## Films with (010) faces: mean nearest-neighbour distance and surface energy

Here you will find calculated values of the mean nearest-neighbour distance and surface energy for 12 films with (010) faces. The calculations were done with PET-OMat-S in UPET.

```
crystal          crystal structure    film  mean nearest-neighbour distance (Å)  surface energy (J/m²)
Mg2CdHgTe4(010)                 Cm   7.0 Å                               2.7882                   0.24
BaNiF4(010)                 Cmc2_1  14.4 Å                               2.1158                   0.30
GaIn3As2P2(010)                 Cm   6.2 Å                               2.5051                   0.55
Al2In3As4P(010)                 Cm   6.3 Å                               2.4926                   0.59
Al2GaInP4(010)                  Cm   7.9 Å                               2.3782                   0.75
AlBPN(010)                      Cm   6.1 Å                               1.7260                   0.75
HfTiVN3(010)                  Imm2   6.5 Å                               2.0957                   1.13
VWSi2Ge2(010)                 Cmmm   8.0 Å                               2.5422                   1.57
PdPtSi(010)                   Amm2   9.3 Å                               2.4338                   1.72
NbW2MoSi8(010)                Cmmm   7.9 Å                               2.5375                   2.13
CoNi2Pt2(010)                 Imm2   7.2 Å                               2.4487                   2.17
NiPtW(010)                    Imm2   3.8 Å                               2.5256                   2.69
```

In this table, the mean nearest-neighbour distance and the surface energy show no clear relation to each other. The highest surface energy in the table belongs to NiPtW(010), at 2.69 J/m². The lowest belongs to Mg2CdHgTe4(010), at 0.24 J/m².